**Films with (11-20) faces that contain sulfur and their calculated electron affinity, band gap and mean nearest-neighbour distance**

For 9 films with (11-20) faces that contain sulfur, the electron affinity, band gap and mean nearest-neighbour distance listed in the table are results of calculations carried out with VASP at the PBE level.

| crystal | crystal structure | film | electron affinity (eV) | band gap (eV) | mean nearest-neighbour distance (Å) |
|---|---|---|---|---|---|
| ZnCd2SeS2(11-20) | P3m1 | 8.3 Å | 4.229 | 1.65 | 2.443 |
| Zn3Cd2SeS4(11-20) | R3m | 6.0 Å | 3.948 | 2.07 | 2.377 |
| Zn5SeS4(11-20) | R3m | 5.8 Å | 3.651 | 2.31 | 2.314 |
| ZnS(11-20) | wurtzite | 7.7 Å | 3.560 | 2.66 | 2.293 |
| MgZnSeS(11-20) | P3m1 | 4.1 Å | 3.234 | 3.08 | 2.334 |
| Mg2SeS(11-20) | R3m | 6.2 Å | 3.204 | 2.73 | 2.436 |
| NaYS2(11-20) | R-3m | 6.0 Å | 2.860 | 1.69 | 2.690 |
| Ca3Se2S(11-20) | P-6m2 | 6.1 Å | 2.605 | 1.90 | 2.769 |
| CaBe2CS(11-20) | P3m1 | 5.1 Å | 2.076 | 1.26 | 1.943 |

Knowing the electron affinity of a crystal in this set says little about its band gap, since the two vary without any evident pattern. The largest band gap in the set belongs to MgZnSeS(11-20) (3.08 eV), and the smallest to CaBe2CS(11-20) (1.26 eV).